### Results for films that contain antimony: band gap, ionisation energy and electron affinity

For 12 films that contain antimony, I calculated the band gap, ionisation energy and electron affinity with HSE06, using VASP 6.6.1. The values are collected below. Before these calculations, the structures were relaxed with a different method, PBEsol.

\begin{tabular}{lrrrrr}
\hline
crystal & crystal structure & film & band gap (eV) & ionisation energy (eV) & electron affinity (eV) \\
\hline
Al5SbAs4(11-20) & R3m & 4.1 Å & 2.456 & 5.98 & 3.5 \\
Na2BiSbS4(11-20) & – & 8 Å, Sb at the surface & 2.404 & 5.26 & 2.9 \\
GaInSb2(11-20) & P3m1 & 4.4 Å & 1.895 & 5.45 & 3.6 \\
In3SbP2(100) & Imm2 & 8.6 Å & 1.821 & 5.37 & 3.6 \\
AlGa2Sb2As(010) & Imm2 & 4.2 Å & 1.774 & 5.34 & 3.6 \\
In3SbAs2(11-20) & P3m1 & 8.8 Å & 1.397 & 5.17 & 3.8 \\
Ga5Sb3As2(100) & – & 8 Å, As at the surface & 1.353 & 5.08 & 3.7 \\
InSb(10-10) & wurtzite & 12.0 Å & 1.198 & 4.88 & 3.7 \\
GaSb(110) & zinc blende & 8.6 Å & 1.165 & 4.91 & 3.7 \\
LiSbTe2(11-20) & R-3m & 8.5 Å & 1.062 & 4.97 & 3.9 \\
Al3GaSb4(11-20) & R3m & 10.9 Å & 1.042 & 5.17 & 4.1 \\
CaAgSb(010) & Pnma & 6.8 Å & 0.872 & 4.41 & 3.5 \\
\hline
\end{tabular}

The band gap and the ionisation energy broadly rise together. Crystals with a larger band gap mostly also have a higher ionisation energy. This does not hold for InSb(10-10) and Al3GaSb4(11-20). Although the band gap of InSb(10-10) is larger (1.198 eV compared with 1.042 eV), its ionisation energy is lower (4.88 eV compared with 5.17 eV). The same departure from the tendency appears for Na2BiSbS4(11-20) and In3SbP2(100). Although Na2BiSbS4(11-20) has the larger band gap of the two (2.404 eV versus 1.821 eV), its ionisation energy is lower: 5.26 eV against 5.37 eV. Of the crystals listed, 3 contain aluminium. Their mean ionisation energy is 5.50 eV, while the others have a mean of 5.06 eV.